We start with 6 crystals of three elements. Their Young's modulus and elastic constant C11 were calculated with r2SCAN+rVV10 in the unnamed plane-wave code, and the table shows the results.

<table>
<tr><th>crystal</th><th>structure</th><th>Young's modulus (GPa)</th><th>C11 (GPa)</th></tr>
<tr><td>AlRu2Mo</td><td>Heusler</td><td>270</td><td>367</td></tr>
<tr><td>ZrNiF6</td><td>Fm-3m</td><td>105</td><td>231</td></tr>
<tr><td>WTeSe</td><td>P6_3mc</td><td>86</td><td>170</td></tr>
<tr><td>GaAlP2</td><td>P3m1</td><td>133</td><td>168</td></tr>
<tr><td>Cu3AgO2</td><td>R-3m</td><td>26</td><td>108</td></tr>
<tr><td>Bi2Te2Se</td><td>R-3m</td><td>47</td><td>76</td></tr>
</table>

AlRu2Mo stands out with the highest Young's modulus in the table (270 GPa), while the lowest Young's modulus belongs to Cu3AgO2 (26 GPa). A higher Young's modulus and a higher elastic constant C11 tend to go together in these crystals, even if not every crystal fits the pattern. GaAlP2 and ZrNiF6 are an example that does not fit. Although the Young's modulus of GaAlP2 is higher (133 GPa, versus 105 GPa for ZrNiF6), its elastic constant C11 is lower (168 GPa, versus 231 GPa).